This table holds bulk modulus and maximum zone-centre phonon frequency without LO shift of 11 crystals that contain silicon, all worked out by calculation in MACE with MACE-MPA-0.

```json
[
  {"crystal": "CoNiW8Si2 (P422)", "bulk modulus (GPa)": 318.6, "max. phonon at Γ, no LO shift (cm⁻¹)": 360.4},
  {"crystal": "V2CoNiSi2 (P-4m2)", "bulk modulus (GPa)": 185.2, "max. phonon at Γ, no LO shift (cm⁻¹)": 355.8},
  {"crystal": "Ni2SiGe (P2_1/m)", "bulk modulus (GPa)": 149.6, "max. phonon at Γ, no LO shift (cm⁻¹)": 355.2},
  {"crystal": "TaSi5C6 (P3m1)", "bulk modulus (GPa)": 205.5, "max. phonon at Γ, no LO shift (cm⁻¹)": 840.5},
  {"crystal": "SiCO4 (Cc)", "bulk modulus (GPa)": 61.6, "max. phonon at Γ, no LO shift (cm⁻¹)": 1193.6},
  {"crystal": "Ni3PdSi8 (P4/mmm)", "bulk modulus (GPa)": 151.7, "max. phonon at Γ, no LO shift (cm⁻¹)": 321.0},
  {"crystal": "ZrHfSi2S8 (I-4m2)", "bulk modulus (GPa)": 72.2, "max. phonon at Γ, no LO shift (cm⁻¹)": 507.5},
  {"crystal": "Ni2SiGe (P2_1)", "bulk modulus (GPa)": 156.5, "max. phonon at Γ, no LO shift (cm⁻¹)": 338.9},
  {"crystal": "Mg2SiSnAs4 (C2)", "bulk modulus (GPa)": 61.5, "max. phonon at Γ, no LO shift (cm⁻¹)": 364.1},
  {"crystal": "Hf2SiGeO8 (I-4)", "bulk modulus (GPa)": 223.0, "max. phonon at Γ, no LO shift (cm⁻¹)": 805.4},
  {"crystal": "ZrHf3Si4 (Cmc2_1)", "bulk modulus (GPa)": 157.4, "max. phonon at Γ, no LO shift (cm⁻¹)": 369.9}
]
```

The lowest maximum zone-centre phonon frequency without LO shift is that of Ni3PdSi8, 321.0 cm⁻¹. The highest is that of SiCO4, 1193.6 cm⁻¹. No clear pattern links the maximum zone-centre phonon frequency without LO shift to the bulk modulus among these crystals.